This table records the volume per atom and transverse speed of sound obtained for 9 crystals that contain phosphorus. All values were calculated with r2SCAN in the unnamed code.

```
crystal,volume per atom (Å³),transverse speed of sound (km/s)
Ti2V2Si4As3P (I4mm),14.715,4.6
NbP (I4_1md),15.973,4.2
Al4As3P (Amm2),22.273,3.7
AlGaSbP (Pmm2),24.498,3.1
GaInP2 (R3m),22.990,3.1
AlInAsP (Pmm2),24.184,3.0
GaIn3As2P2 (Amm2),25.639,2.6
YCd4PO4 (P4/mmm),16.428,2.5
In4SbAsP2 (Amm2),28.688,2.3
```

Volume per atom and transverse speed of sound tended to move in opposite directions: where the volume per atom was larger, the transverse speed of sound was mostly lower. One exception was AlGaSbP: its volume per atom was larger than that of YCd4PO4 (24.498 Å³ against 16.428 Å³), yet its transverse speed of sound was higher (3.1 km/s against 2.5 km/s). The 4 crystals that contain indium had a mean volume per atom of 25.375 Å³, the others one of 18.777 Å³. In4SbAsP2 had the largest volume per atom in the table (28.688 Å³), and Ti2V2Si4As3P had the smallest volume per atom (14.715 Å³).